For 20 point defects in crystals that contain tin we calculated the change in volume per atom, distance to the site's neighbours and density of states near the Fermi level with PBEsol, using GPAW, and the results are collected in the following table.

| crystal | crystal structure | defect | change in volume (%) | mean distance to neighbours (Å) | DOS within 0.4 eV of the Fermi level (states/eV per atom) |
|---|---|---|---|---|---|
| PtSn | NiAs type | 25% Ag | 2.8 | 2.827 | 0.412 |
| TaSiSnC | Pmm2 | 12.5% Al | 1.6 | 3.045 | 0.453 |
| Fe2GeSn | P-6m2 | 16.7% Ga | -1.7 | 2.609 | 0.764 |
| Ge3Sn | R3m | B-doped, cell of 28 atoms | -3.7 | 2.224 | 0.125 |
| Si7Ge3Sn2 | P3m1 | 14.3% P | -0.6 | 2.414 | 0.189 |
| GeSn | wurtzite | Ga-doped, cell of 36 atoms | -1.3 | 2.486 | 0.113 |
| Hf2SnC | P6_3/mmc | 25% Y | 5.7 | 2.425 | 0.334 |
| Cu3Ag3Sn2 | Pmm2 | 25% In | -0.6 | 2.863 | 0.276 |
| CuAu2Sn3 | R-3c | 25% In | 4.4 | 2.911 | 0.389 |
| Si5Ge2SnC4 | P3m1 | 12.5% P | 0.4 | 2.177 | 0.187 |
| SiGe3Sn4 | P3m1 | 6.25% In, +3% biaxial strain in the (0001) plane | 0.3 | 2.680 | 0.170 |
| PtSn2 | fluorite | Bi-doped, cell of 24 atoms | 1.2 | 2.882 | 0.374 |
| Ge3Sn2C | P3m1 | N-doped, cell of 24 atoms | 0.4 | 1.959 | 0.189 |
| Ge7SnC4 | Cm | 25% Ga | 10.0 | 2.372 | 0.186 |
| InAg2Sn | P4/mmm | 25% Al | -2.6 | 2.968 | 0.347 |
| Cu5AuSn2 | Amm2 | 12.5% As | -0.9 | 2.760 | 0.269 |
| Ge4Sn | Imm2 | 6.25% As | 1.2 | 2.523 | 0.154 |
| Ag2AuSn | P3m1 | 25% Cd | 3.3 | 3.105 | 0.327 |
| Si3GeSnC3 | P3m1 | In-doped, cell of 32 atoms | 2.5 | 2.216 | 0.091 |
| Si2Ge3Sn | P3m1 | B-doped, cell of 24 atoms | -3.8 | 2.169 | 0.098 |

On the whole, the distance to the site's neighbours goes up with the density of states near the Fermi level: where the density of states near the Fermi level is higher, the distance to the site's neighbours tends to be larger too. The tendency does not hold everywhere. Compare Fe2GeSn with 16.7% Ga and Ag2AuSn with 25% Cd: the density of states near the Fermi level is 0.764 states/eV per atom for Fe2GeSn with 16.7% Ga and 0.327 states/eV per atom for Ag2AuSn with 25% Cd, while the distance to the site's neighbours is 2.609 Å for Fe2GeSn with 16.7% Ga and 3.105 Å for Ag2AuSn with 25% Cd, so the distance to the site's neighbours of Fe2GeSn with 16.7% Ga is smaller.

Of the crystals in the table, Ag2AuSn with 25% Cd has the largest distance to the site's neighbours, at 3.105 Å, and N-doped Ge3Sn2C has the smallest distance to the site's neighbours, at 1.959 Å. Averaged over the 11 crystals that contain germanium, the distance to the site's neighbours is 2.348 Å. For the rest it is 2.865 Å.